**Shear modulus, density and mean nearest-neighbour distance of crystals that contain indium**

I ran MACE-MPA-0 calculations in MACE 0.3.16 for 14 crystals that contain indium, and the table gives the resulting shear modulus, density and mean nearest-neighbour distance. I took the mean atomic mass directly from the formula, as it did not come out of the calculations.

| crystal | mean atomic mass (u) | shear modulus (GPa) | density (g/cm³) | mean nearest-neighbour distance (Å) |
|---|---|---|---|---|
| Al2GaInN4 (P2/m) | 36.82 | 125.6 | 6.117 | 2.1086 |
| Sc3AlGaInN6 (Cm) | 35.87 | 111.9 | 5.446 | 2.1664 |
| YSc2In2N5 (R3m) | 47.85 | 105.5 | 6.247 | 2.3156 |
| Ti4AlInN2 (P-6m2) | 45.16 | 97.2 | 5.402 | 2.2936 |
| AlInO3 (P6_3/mmc) | 37.96 | 87.6 | 5.614 | 1.9541 |
| TiInO3 (cubic perovskite) | 42.14 | 69.7 | 5.727 | 2.1324 |
| InCuGe2O6 (R3) | 41.96 | 56.6 | 6.211 | 1.9472 |
| MgIn2SnN4 (Pm) | 53.59 | 55.9 | 5.836 | 2.0969 |
| AlInAg2O4 (P-31m) | 52.69 | 53.0 | 6.598 | 2.0317 |
| In5Sb2P3 (Cm) | 91.05 | 21.3 | 5.040 | 2.6370 |
| Ga2In2Sb3As (Amm2) | 101.16 | 21.2 | 5.353 | 2.6585 |
| InCuSeS (Pmm2) | 72.35 | 20.6 | 5.091 | 2.4129 |
| AlInSbN (R3m) | 69.39 | 20.3 | 5.232 | 2.1702 |
| AlIn3Sb3N (R3m) | 93.84 | 16.1 | 5.566 | 2.3436 |

Of all the crystals in the table, Al2GaInN4 came out with the highest shear modulus, 125.6 GPa, while AlIn3Sb3N came out with the lowest shear modulus, 16.1 GPa. The shear modulus and the mean atomic mass tended to move in opposite directions: where the shear modulus was higher, the mean atomic mass was mostly lower. One exception was YSc2In2N5: its shear modulus was higher than that of InCuGe2O6 (105.5 GPa against 56.6 GPa), yet its mean atomic mass was higher (47.85 u against 41.96 u). The comparison of In5Sb2P3 with AlInSbN was one more case that did not follow the trend. The shear modulus was higher for In5Sb2P3, at 21.3 GPa compared with 20.3 GPa for AlInSbN, yet the mean atomic mass of In5Sb2P3 was higher, at 91.05 u compared with 69.39 u. I split the table into the 4 crystals that contain antimony and the remainder. The mean shear modulus was 19.7 GPa for the first group and 78.4 GPa for the second. Some of these crystals exist only on paper, and calculations like these did not tell whether all of them can be made.